# Table of surface energy, mean nearest-neighbour distance, work function and net spin moment per atom for films that contain cobalt

The following table holds the surface energy, mean nearest-neighbour distance, work function and net spin moment per atom of 14 films that contain cobalt. Each value was obtained from a PBEsol calculation in VASP.

```
crystal,crystal structure,film,surface energy (J/m²),mean nearest-neighbour distance (Å),work function (eV),net moment per atom (μB)
Fe3Co2(001),I4/mmm,21.1 Å,2.95,2.41,4.1,2.3
Fe4Co(100),C2/m,5.7 Å,3.07,2.37,4.2,2.6
CoRh(11-20),WC type,5.2 Å,2.76,2.44,4.7,1.4
Co2Si(001),Pnma,3.5 Å,2.66,2.28,4.5,0.6
Fe2Co(010),Fmmm,6.0 Å,2.71,2.39,5.0,2.3
CoAg(10-10),R-3m,5.4 Å,1.40,2.45,4.6,0.9
Co6Pd(100),C2/m,7.8 Å,2.95,2.36,4.5,1.6
FeCoNi2(110),P4mm,3.5 Å,2.67,2.35,4.8,1.5
HfCoSi(110),half-Heusler,8.1 Å,1.93,2.35,3.8,0.0
Co2Pd(110),I4/mmm,7.4 Å,2.31,2.39,4.9,1.3
CoSn(10-10),P6/mmm,6.0 Å,1.67,2.51,4.4,0.2
CoPd(11-20),R-3m,7.9 Å,2.06,2.47,4.7,1.1
AlCoRu(100),I4mm,7.1 Å,2.81,2.44,4.4,0.5
FeCoNi(110),I4mm,8.7 Å,2.72,2.41,4.7,1.7
```

The surface energy is highest for Fe4Co(100) (3.07 J/m²). It is lowest for CoAg(10-10) (1.40 J/m²). Crystals with a higher surface energy tend to have a larger net spin moment per atom as well. The tendency does not hold for AlCoRu(100) and FeCoNi2(110). Although the surface energy is higher for AlCoRu(100), at 2.81 J/m² compared with 2.67 J/m², its net spin moment per atom of 0.5 μB is smaller than the 1.5 μB of FeCoNi2(110). For the 5 crystals that contain iron, the mean surface energy is 2.82 J/m². It is 2.28 J/m² for all other crystals. The surface energy hardly separates Co2Si(001) (2.66 J/m²) from Fe2Co(010) (2.71 J/m²). The net spin moment per atom does, with 0.6 μB against 2.3 μB.